Using VASP with PBEsol, the volumes per atom were calculated for 11 crystals that contain niobium, and the table below presents them side by side. The mean atomic mass requires no calculation of the crystal at all, since it follows from the formula.

```
crystal      structure  mean atomic mass (u)  volume per atom (Å³)
NbVN2             P321                 42.97                10.224
NbSnH4            R-3m                 35.94                 8.598
LaNbO4            P2/c                 49.30                13.485
Hf3Nb3Al2C4       P3m1                 76.35                14.045
TiNbSbO6           P-1                 39.84                12.155
TiNb3O8           P2/m                 37.88                11.323
Nb3Al7Ru2         Fmmm                 55.81                15.290
NbRe2Mo           C2/m                140.32                15.388
NbMn2Al        Heusler                 57.44                13.021
Nb3Sn            Pm-3n                 99.36                18.145
Nb2CrWN4          Fmm2                 59.71                 9.903
```

The volume per atom ranges from 8.598 Å³ for NbSnH4 up to 18.145 Å³ for Nb3Sn, so these two crystals mark the smallest and the largest volume per atom in the table. If we order the crystals by volume per atom, we see that those with a larger volume per atom mostly also have a higher mean atomic mass, though not in every case.

Compare LaNbO4 with Nb2CrWN4: LaNbO4 has the larger volume per atom, 13.485 Å³ against 9.903 Å³, while its mean atomic mass of 49.30 u is lower than the 59.71 u of Nb2CrWN4. Although Nb3Al7Ru2 and NbRe2Mo hardly differ in volume per atom (15.290 Å³ and 15.388 Å³), they are clearly apart in mean atomic mass, the values being 55.81 u for Nb3Al7Ru2 and 140.32 u for NbRe2Mo.